Computed substitution energy, gap between filled and empty levels and distance to the site's neighbours across caesium-doped crystals

The table below lists the substitution energy, gap between filled and empty levels and distance to the site's neighbours of 12 caesium-doped crystals, all calculated with r2SCAN in VASP.

```
crystal,crystal structure,defect,substitution energy (eV),gap between filled and empty levels (eV),mean distance to neighbours (Å)
KMgF3,cubic perovskite,"Cs-doped, cell of 35 atoms",0.80,8.336,2.904
K3Nb3B2O12,P31m,"Cs-doped, cell of 40 atoms",0.48,2.966,3.141
RbZn4As3,P4/mmm,"Cs-doped, cell of 32 atoms",-0.08,0.243,3.974
BaY2O4,spinel,"Cs-doped, cell of 56 atoms",5.42,0.000,2.667
KH,rock salt,"Cs-doped, cell of 32 atoms",0.28,3.586,3.007
BaScGeH,P-6m2,"Cs-doped, cell of 32 atoms",2.23,0.000,2.879
Rb2TeBr6,Fm-3m,"Cs-doped, cell of 36 atoms",-0.25,2.144,3.885
Rb2SnBr6,Fm-3m,"Cs-doped, cell of 36 atoms",-0.22,1.697,3.845
BaCu2O2,I4_1/amd,"Cs-doped, cell of 30 atoms",3.01,0.000,3.086
RbScCdN2,P-4m2,"Cs-doped, cell of 30 atoms",0.01,0.645,3.230
K2SiF6,Fm-3m,"Cs-doped, cell of 36 atoms",0.23,8.479,3.015
Ba3Si4,P4_2/mnm,"Cs-doped, cell of 28 atoms",2.13,0.000,3.567
```

There is a general tendency for a larger distance to the site's neighbours to come with a lower substitution energy, with some exceptions. An exception to this trend shows up with Cs-doped Ba3Si4 and Cs-doped K2SiF6. Although Cs-doped Ba3Si4 has the larger distance to the site's neighbours of the two (3.567 Å against 3.015 Å), its substitution energy is higher, at 2.13 eV against 0.23 eV.

The defects are neutral, and their energies refer to atoms exchanged with the pure elements.